### Crystals of three elements compared by volume per atom and formation energy

For 11 crystals of three elements, volume per atom and formation energy were calculated with SevenNet-0 in SevenNet and are tabulated below. The column of mean atomic mass follows directly from each formula.

| crystal | volume per atom (Å³) | formation energy (eV/atom) | mean atomic mass (u) |
|---|---|---|---|
| TiSiO4 (Cmcm) | 11.33 | -2.83 | 23.32 |
| MgTiO3 (R32) | 10.48 | -2.96 | 24.03 |
| Ti3SiO8 (C2/m) | 9.98 | -2.92 | 24.97 |
| Ti2N2O (Cmc2_1) | 16.49 | -1.86 | 27.95 |
| MgZn2O3 (Cm) | 12.35 | -1.87 | 33.84 |
| MnMo3N4 (P2/m) | 9.93 | -0.44 | 49.85 |
| In4BP5 (Cm) | 22.62 | -0.08 | 62.50 |
| ZrHf3O8 (Amm2) | 11.39 | -3.48 | 62.89 |
| Ta2Si3Ge (Amm2) | 15.53 | -0.27 | 86.46 |
| In2SbAs (R3m) | 33.03 | -0.16 | 106.58 |
| Hg2AsI (P3m1) | 30.61 | -0.02 | 150.75 |

Where the formation energy is higher, the volume per atom is usually larger too. MnMo3N4 and ZrHf3O8 run against this trend. The formation energy of MnMo3N4 is higher (-0.44 eV/atom against -3.48 eV/atom), but its volume per atom is smaller (9.93 Å³ against 11.39 Å³). Extremes of volume per atom: In2SbAs at 33.03 Å³ and MnMo3N4 at 9.93 Å³. The 6 crystals that contain oxygen have a mean volume per atom of 12.00 Å³, against 22.34 Å³ for the rest.